Computed density of states near the Fermi level and net spin moment per atom across films with (110) faces

Here are 10 films with (110) faces with their density of states near the Fermi level and net spin moment per atom. Every value was computed with PBEsol, and the runs were done in Quantum ESPRESSO.

```
crystal	crystal structure	film	DOS within 0.2 eV of the Fermi level (states/eV per atom)	net moment per atom (μB)
FeCo(110)	–	8 Å, Co at the surface	0.679	2.24
Mn2ZnAl(110)	P4/mmm	5.7 Å	0.803	1.43
FeNi4Pt(110)	–	8 Å, Fe at the surface	1.151	1.02
MnAl2Co(110)	P4/mmm	4.0 Å	0.932	0.66
MnAl2Cu(110)	P4/mmm	7.9 Å	0.592	0.64
ZrTi3CrN5(110)	I4mm	8.6 Å	0.382	0.27
ScTaFeRu(110)	P4mm	8.7 Å	0.849	0.13
Co3Cu2Si4(110)	–	11 Å, Cu at the surface	0.547	0.07
ZnCo2Sn(110)	P4/mmm	8.6 Å	0.881	0.04
HfCoSi(110)	half-Heusler	10.1 Å	0.885	0.00
```

- Among these crystals, FeCo(110) has the largest net spin moment per atom, at 2.24 μB, while HfCoSi(110) has the smallest net spin moment per atom, at 0.00 μB.
- We see no clear connection between the net spin moment per atom and the density of states near the Fermi level across these crystals.
- Averaged over the 3 crystals that contain iron, the net spin moment per atom is 1.13 μB. For the others it is 0.44 μB.